Volume per atom and density of crystals that contain aluminium

This table brings together 18 crystals that contain aluminium and their volume per atom and density. The numbers come from TPSS calculations run in VASP. Keep in mind that the mean atomic mass column is taken from the formula, not from the calculations.

```
crystal     structure  mean atomic mass (u)  volume per atom (Å³)  density (g/cm³)
AlSbAsP          P3m1                    64                28.498            3.709
TiAl             Pmma                    37                15.886            3.912
ScAlN2         P4/nmm                    25                10.117            4.101
AlInAs2           R3m                    73                26.054            4.647
AlIn2As2P          Cm                    73                26.024            4.652
AlInSbAs         Pmm2                    85                29.239            4.806
Al2SbAs        P4/mmm                    63                21.129            4.925
V2Al           I4/mmm                    43                13.965            5.108
AlSb        rock salt                    74                23.475            5.261
Ba2AlOsS6       Fm-3m                    68                21.580            5.265
AlGaIn4Sb6         Cm                   107                33.724            5.279
AlIn           P4/mmm                    71                21.289            5.530
AlIn3N4            Cm                    53                14.481            6.127
AlIn5N6            R3                    57                14.906            6.360
HfAl3          I4/mmm                    65                16.885            6.378
Al2NiRu          Cmmm                    53                12.637            7.021
Al3NiPt          P3m1                    67                14.895            7.463
AlRh        CsCl type                    65                13.336            8.087
```

A larger volume per atom mostly goes with a higher mean atomic mass here, although the trend is not strict. AlSbAsP goes against this: its volume per atom is larger than that of AlIn (28.498 Å³ against 21.289 Å³), yet its mean atomic mass is lower (64 u against 71 u). On average, the volume per atom is 27.213 Å³ for the 5 crystals that contain antimony and 17.081 Å³ for the rest.

A calculation of this kind cannot tell us whether a crystal can be made, and some of the crystals listed here exist only on paper.